Overview of maximum zone-centre phonon frequency without LO shift and elastic constant C13 in crystals of space group P-6m2

We ran PET-OMat-S calculations in UPET 0.3.1 for 9 crystals of space group P-6m2, and the table shows the resulting maximum zone-centre phonon frequency without LO shift and elastic constant C13.

```
crystal     max. phonon at Γ, no LO shift (cm⁻¹)  C13 (GPa)
MgTaHg6                                   200.16       49.9
InTlCo2Cu2                                208.73       44.5
In2Ni3Cu                                  234.06       53.0
ZrHfNi6                                   250.21      120.3
Co3Pd                                     279.28      103.7
ScTaMn4                                   322.62      125.0
Ti4MoN5                                   624.18      122.5
Ti2Ta2VN5                                 633.82      129.5
NbCr4MoC6                                 727.14      199.6
```

Crystals with a higher maximum zone-centre phonon frequency without LO shift tend to have a higher elastic constant C13 as well, though not in every case. An example that goes the other way: the maximum zone-centre phonon frequency without LO shift of InTlCo2Cu2 (208.73 cm⁻¹) is higher than that of MgTaHg6 (200.16 cm⁻¹), and still InTlCo2Cu2 has a lower elastic constant C13, 44.5 GPa compared with 49.9 GPa. Among the crystals in the table, NbCr4MoC6 has the highest maximum zone-centre phonon frequency without LO shift at 727.14 cm⁻¹, and MgTaHg6 has the lowest at 200.16 cm⁻¹.